### Crystals of space group P-1 that contain oxygen: formation energy and net spin moment per atom

We ran PBE+U calculations in VASP for 10 crystals of space group P-1 that contain oxygen, and the table gives their formation energy and net spin moment per atom. The mean atomic mass needs no calculation, since the formula already fixes it.

```
crystal,formation energy (eV/atom),net moment per atom (μB),mean atomic mass (u)
CrCoBi2O6,-1.69,0.400,62.5
FeMoPbO5,-1.80,0.500,54.9
Rb2Ni3Ge5O14,-1.92,0.250,38.9
MnCuMo2O8,-1.85,0.333,36.5
Cr4Cu3O8,-1.51,0.346,35.1
VFe6AgO12,-1.57,0.000,34.3
LiCrMo2O8,-2.19,0.250,31.6
Li3Fe2SnO6,-1.98,0.000,28.9
CaV3FeO10,-2.37,0.000,27.2
NaLi3Fe4O8,-1.91,0.000,24.7
```

The net spin moment per atom and the mean atomic mass tend to rise together: a larger net spin moment per atom usually comes with a higher mean atomic mass. Compare Cr4Cu3O8 with Rb2Ni3Ge5O14. With 0.346 μB, Cr4Cu3O8 has a larger net spin moment per atom than Rb2Ni3Ge5O14 (0.250 μB), and still its mean atomic mass of 35.1 u is lower than that of Rb2Ni3Ge5O14, which is 38.9 u. Averaged over the 3 crystals that contain molybdenum, the net spin moment per atom is 0.361 μB, against 0.142 μB for the rest.